# The electron affinity and band gap of films with (010) faces as calculated

Below are 6 films with (010) faces with their electron affinity and band gap. All values are calculated, with PBE in SIESTA. All calculations start from structures that I relaxed earlier with PBEsol.

| crystal | crystal structure | film | electron affinity (eV) | band gap (eV) |
|---|---|---|---|---|
| LuTaO4(010) | P2/c | 10.8 Å | 3.41 | 4.1 |
| YTlBr4(010) | Cmmm | 20.9 Å | 3.53 | 2.8 |
| TaNbO5(010) | P2_1/m | 5.7 Å | 3.82 | 2.2 |
| NbVO5(010) | Cm | 7.4 Å | 4.87 | 1.9 |
| Ga2S3(010) | Cc | 12.8 Å | 3.85 | 1.8 |
| LiAsSe2(010) | Cc | 8.1 Å | 4.48 | 0.8 |

The band gap and the electron affinity tend to move in opposite directions, with some exceptions. The tendency does not hold for NbVO5(010) and Ga2S3(010). The band gap of NbVO5(010) is larger (1.9 eV against 1.8 eV), but its electron affinity (4.87 eV) is larger than that of Ga2S3(010) (3.85 eV). The band gap of LuTaO4(010), 4.1 eV, is the largest in the table, and that of LiAsSe2(010), 0.8 eV, is the smallest. Averaged over the 3 crystals that contain oxygen, the band gap is 2.7 eV. For the rest it is 1.8 eV.